For 9 crystals of space group P6/mmm, density, degree of spin polarisation near the Fermi level and lattice parameter a were computed with PBE, using GPAW, and are collected below.

```
crystal   density (g/cm³)  degree of spin polarisation (%)   a (Å)
YCo5                  7.7                             79.0  4.9193
FeSi                  5.3                             61.2  4.8486
Zn4FeCu               7.8                             57.8  4.2007
CaNi5                 6.7                             56.3  4.9357
TiGa2                 6.5                             37.0  4.3606
LaNi5                 8.3                             36.6  5.0024
YNi5                  7.8                             33.4  4.8825
FeSn                  8.0                             16.8  5.2925
LaRu3Sn2              9.2                             16.1  5.8265
```

Of all entries, YCo5 comes out with the highest degree of spin polarisation near the Fermi level (79.0 %) and LaRu3Sn2 with the lowest degree of spin polarisation near the Fermi level (16.1 %). As a rule, though with exceptions, the degree of spin polarisation near the Fermi level is lower in crystals whose density is higher. Compared with TiGa2, YCo5 has a higher density, 7.7 g/cm³ against 6.5 g/cm³, and nevertheless a higher degree of spin polarisation near the Fermi level, 79.0 % against 37.0 %. Although YCo5 and YNi5 hardly differ in density (7.7 g/cm³ versus 7.8 g/cm³), their degree of spin polarisation near the Fermi level values, 79.0 % and 33.4 %, are clearly different.